# Ionisation energy and band gap for a set of films with (010) faces

This table contains the ionisation energy and band gap of 10 films with (010) faces. All values were obtained from calculations with PBE in VASP 6.6.1.

| crystal | crystal structure | film | ionisation energy (eV) | band gap (eV) |
|---|---|---|---|---|
| PbCO3(010) | Pnma | 5.2 Å | 6.587 | 3.76 |
| KCdCl3(010) | Pnma | 6.1 Å | 7.216 | 3.58 |
| Sn2TeS3(010) | Imm2 | 8.0 Å | 5.700 | 0.50 |
| AlTlAsP(010) | Pm | 14.6 Å | 5.070 | 0.71 |
| AlGa2N3(010) | Imm2 | 14.3 Å | 5.841 | 1.97 |
| HfO2(010) | P2_1/c | 10.4 Å | 3.671 | 1.79 |
| CaF2(010) | Pnma | 3.6 Å | 9.129 | 7.42 |
| ZrHfO4(010) | Cmmm | 6.9 Å | 7.426 | 3.66 |
| GaInAs2(010) | Cm | 8.4 Å | 4.927 | 0.92 |
| Y2O3(010) | Pbcn | 8.7 Å | 5.298 | 2.66 |

As a general tendency, rather than a rule, the crystals with a higher ionisation energy are also those with a larger band gap. Compared with HfO2(010), Sn2TeS3(010) has the higher ionisation energy (5.700 eV against 3.671 eV) and nevertheless the smaller band gap (0.50 eV against 1.79 eV), contrary to the tendency. Of the crystals in the table, CaF2(010) has the highest ionisation energy (9.129 eV) and HfO2(010) the lowest (3.671 eV).